# Calculated mean nearest-neighbour distance, minimum optical phonon frequency and maximum zone-centre phonon frequency without LO shift of crystals that contain tantalum

The table below lists the mean nearest-neighbour distance, minimum optical phonon frequency and maximum zone-centre phonon frequency without LO shift of 18 crystals that contain tantalum, as calculated with HSE06 in the unnamed code.

```
crystal    structure  mean nearest-neighbour distance (Å)  min. optical phonon at Γ (cm⁻¹)  max. phonon at Γ, no LO shift (cm⁻¹)
Ba2LaTaO6      Fm-3m                               2.2419                          -142.08                                 835.1
TaSi2           Fddd                               2.5262                           153.80                                 452.5
LuScTa2O8      I-4m2                               1.8927                           -38.23                                 974.7
Y2TaAs3O        Immm                               2.4637                           -84.35                                 466.9
Ta2Mo3        I4/mmm                               2.7308                            84.06                                 276.2
TaVB4           Pmma                               1.9341                           128.43                                 966.4
Ba2LaTaO6        R-3                               2.1791                            31.08                                 794.6
ScTaO4        Cmc2_1                               1.9505                            39.79                                 987.9
TaNi6Si4       P-6m2                               2.2752                           110.52                                 453.6
TaNb2Mo3      P4/mmm                               2.7730                            66.24                                 261.1
Ti3TaGe2        I4mm                               2.6272                           109.13                                 392.2
TaAl2N3O        Immm                               1.8377                          -514.04                                1051.4
TaW5Mo2       I4/mmm                               2.7443                           131.03                                 270.5
TaAl3         I4/mmm                               2.7119                           165.16                                 364.2
HfTaGe        I4/mmm                               2.7569                            96.46                                 239.6
Ta2Al3Pt    P6_3/mmc                               2.6257                            84.40                                 537.8
Ba2ZrTaO6      Fm-3m                               2.2104                           108.47                                 765.6
Y2TaN3O         Immm                               2.0572                          -237.11                                 776.4
```

Among all entries, TaAl2N3O shows the highest maximum zone-centre phonon frequency without LO shift and HfTaGe the lowest maximum zone-centre phonon frequency without LO shift, with values of 1051.4 cm⁻¹ and 239.6 cm⁻¹ respectively. The two properties tend to move in opposite directions: where the maximum zone-centre phonon frequency without LO shift is higher, the mean nearest-neighbour distance is usually smaller. The comparison between Ba2LaTaO6 (Fm-3m) and Y2TaN3O departs from this pattern, since Ba2LaTaO6 (Fm-3m) has the higher maximum zone-centre phonon frequency without LO shift, 835.1 cm⁻¹ against 776.4 cm⁻¹, while its mean nearest-neighbour distance is larger, 2.2419 Å against 2.0572 Å. The comparison of Ta2Al3Pt with TaNi6Si4 gives another exception. Although the maximum zone-centre phonon frequency without LO shift of Ta2Al3Pt is higher at 537.8 cm⁻¹, against 453.6 cm⁻¹ for TaNi6Si4, its mean nearest-neighbour distance of 2.6257 Å is larger than the 2.2752 Å found for TaNi6Si4. For the 8 entries that contain oxygen, the maximum zone-centre phonon frequency without LO shift averages 831.6 cm⁻¹, compared with 421.4 cm⁻¹ for all other entries.

The workflow reports imaginary phonon frequencies as negative numbers, so any negative entry in the table indicates that the structure is unstable in this form.